Below are calculated values of maximum gap near the Fermi level, maximum atomic spin moment and distance to the site's neighbours for 13 point defects in crystals that contain oxygen. All calculations used rVV10 in the unnamed plane-wave code.

```json
[
  {"crystal": "CuSiO3", "crystal structure": "Pmma", "defect": "25% Sn", "max. gap near the Fermi level (eV)": 0.293, "max. spin moment of an atom (μB)": 0.648, "mean distance to neighbours (Å)": 1.9670},
  {"crystal": "MnFeH4O4", "crystal structure": "P2/m", "defect": "Al-doped, cell of 40 atoms", "max. gap near the Fermi level (eV)": 0.414, "max. spin moment of an atom (μB)": 4.151, "mean distance to neighbours (Å)": 1.9384},
  {"crystal": "HgO", "crystal structure": "Pnma", "defect": "Cu-doped, cell of 32 atoms", "max. gap near the Fermi level (eV)": 0.434, "max. spin moment of an atom (μB)": 0.517, "mean distance to neighbours (Å)": 1.9149},
  {"crystal": "Bi2S2O", "crystal structure": "P4/nmm", "defect": "5% P", "max. gap near the Fermi level (eV)": 0.478, "max. spin moment of an atom (μB)": 0.461, "mean distance to neighbours (Å)": 2.6015},
  {"crystal": "PdN2O6", "crystal structure": "P2_1/c", "defect": "Si-doped, cell of 36 atoms", "max. gap near the Fermi level (eV)": 0.607, "max. spin moment of an atom (μB)": 0.408, "mean distance to neighbours (Å)": 1.5842},
  {"crystal": "MoO3", "crystal structure": "Pnma", "defect": "25% Gd", "max. gap near the Fermi level (eV)": 0.688, "max. spin moment of an atom (μB)": 6.795, "mean distance to neighbours (Å)": 2.2304},
  {"crystal": "SnPb3O4", "crystal structure": "I4mm", "defect": "Cu-doped, cell of 32 atoms", "max. gap near the Fermi level (eV)": 0.735, "max. spin moment of an atom (μB)": 0.540, "mean distance to neighbours (Å)": 1.9728},
  {"crystal": "CrO3", "crystal structure": "Ama2", "defect": "4.17% N", "max. gap near the Fermi level (eV)": 1.004, "max. spin moment of an atom (μB)": 0.418, "mean distance to neighbours (Å)": 1.6271},
  {"crystal": "WMoO6", "crystal structure": "Pm", "defect": "Ta-doped, cell of 32 atoms", "max. gap near the Fermi level (eV)": 1.230, "max. spin moment of an atom (μB)": 0.499, "mean distance to neighbours (Å)": 1.9622},
  {"crystal": "PbO", "crystal structure": "Pbcm", "defect": "Ag-doped, cell of 32 atoms", "max. gap near the Fermi level (eV)": 1.341, "max. spin moment of an atom (μB)": 0.280, "mean distance to neighbours (Å)": 2.2630},
  {"crystal": "SrBi2O4", "crystal structure": "C2/m", "defect": "Cd-doped, cell of 28 atoms", "max. gap near the Fermi level (eV)": 1.579, "max. spin moment of an atom (μB)": 0.435, "mean distance to neighbours (Å)": 2.2389},
  {"crystal": "PbSeO3", "crystal structure": "P2_1/m", "defect": "Au-doped, cell of 30 atoms", "max. gap near the Fermi level (eV)": 1.717, "max. spin moment of an atom (μB)": 0.436, "mean distance to neighbours (Å)": 2.8322},
  {"crystal": "ZrHfO4", "crystal structure": "P-4m2", "defect": "25% Y", "max. gap near the Fermi level (eV)": 4.120, "max. spin moment of an atom (μB)": 0.074, "mean distance to neighbours (Å)": 2.3083}
]
```

Most crystals with a larger maximum gap near the Fermi level show a smaller maximum atomic spin moment. Compare Ta-doped WMoO6 and Si-doped PdN2O6. The maximum gap near the Fermi level is 1.230 eV for Ta-doped WMoO6 and 0.607 eV for Si-doped PdN2O6, and the maximum atomic spin moment is 0.499 μB for Ta-doped WMoO6 and 0.408 μB for Si-doped PdN2O6. The crystal with the larger maximum gap near the Fermi level thus has the larger maximum atomic spin moment, against the tendency. The extremes of maximum gap near the Fermi level are 4.120 eV for ZrHfO4 with 25% Y and 0.293 eV for CuSiO3 with 25% Sn.